We calculated the electron affinity, ionisation energy and minimum direct gap of 6 films that contain sulfur with optB88-vdW in CP2K, and the table collects the results. Each crystal structure had been relaxed with PBE beforehand.

| crystal | crystal structure | film | electron affinity (eV) | ionisation energy (eV) | minimum direct gap (eV) |
|---|---|---|---|---|---|
| NaYS2(11-20) | R-3m | 4.0 Å | 2.9 | 5.92 | 3.1 |
| Pb2SeS(11-20) | R-3m | 4.3 Å | 3.3 | 4.92 | 1.8 |
| NaS2(110) | I-42d | 6.9 Å | 3.4 | 5.30 | 2.0 |
| Pb6SeS5(010) | C2/m | 12.8 Å | 3.6 | 4.70 | 1.1 |
| Cu3AuSO(11-20) | R3m | 6.6 Å | 4.5 | 5.48 | 1.0 |
| InCuSeS(010) | Cc | 8.1 Å | 4.6 | 5.22 | 0.6 |

Crystals with a larger electron affinity mostly have a smaller minimum direct gap. The tendency does not hold for NaS2(110) and Pb2SeS(11-20). Although NaS2(110) has the larger electron affinity, 3.4 eV compared with 3.3 eV, its minimum direct gap of 2.0 eV is larger than the 1.8 eV of Pb2SeS(11-20). Of all entries, NaYS2(11-20) has the largest minimum direct gap (3.1 eV) and InCuSeS(010) has the smallest (0.6 eV).